Point defects in crystals that contain carbon and their calculated distance to the site's neighbours, change in volume per atom and density of states near the Fermi level

For 9 point defects in crystals that contain carbon the table gives distance to the site's neighbours, change in volume per atom and density of states near the Fermi level. The numbers were calculated with PBE, run in the unnamed plane-wave code.

| crystal | crystal structure | defect | mean distance to neighbours (Å) | change in volume (%) | DOS within 0.4 eV of the Fermi level (states/eV per atom) |
|---|---|---|---|---|---|
| Si3Ge2C | Cm | Al-doped, cell of 36 atoms | 2.0211 | 0.148 | 0.090 |
| Si3Ge3Sn2C2 | Cm | In-doped, cell of 30 atoms | 2.2805 | −0.332 | 0.116 |
| Hf3CN2 | C2/c | O-doped, cell of 36 atoms | 2.3717 | 0.171 | 0.240 |
| ZrHf2CN2 | P3m1 | Bi-doped, cell of 24 atoms | 2.4613 | 3.348 | 0.263 |
| Zr5C2N3 | R-3m | S-doped, cell of 40 atoms | 2.4814 | 1.802 | 0.293 |
| Ti5C2N3 | C2/m | 4.76% B | 2.1693 | 0.451 | 0.329 |
| TaNbC2 | P-6m2 | V-doped, cell of 32 atoms | 2.0952 | −1.158 | 0.412 |
| Ti3WCN | Imm2 | 20% Mo | 2.0716 | 0.017 | 0.518 |
| Zr6CN3 | R3 | S-doped, cell of 30 atoms | 2.4761 | 2.754 | 0.528 |

- Crystals with a larger change in volume per atom tend to have a larger distance to the site's neighbours as well, though not in every case.
- The trend fails for Al-doped Si3Ge2C and In-doped Si3Ge3Sn2C2. Al-doped Si3Ge2C leads in change in volume per atom, 0.148 % to −0.332 %, and yet its distance to the site's neighbours of 2.0211 Å is smaller than the 2.2805 Å of In-doped Si3Ge3Sn2C2.
- The change in volume per atom spans from V-doped TaNbC2, at −1.158 %, to Bi-doped ZrHf2CN2, at 3.348 %.
- For the 3 crystals that contain zirconium, the mean change in volume per atom comes to 2.635 %. The others average −0.117 %.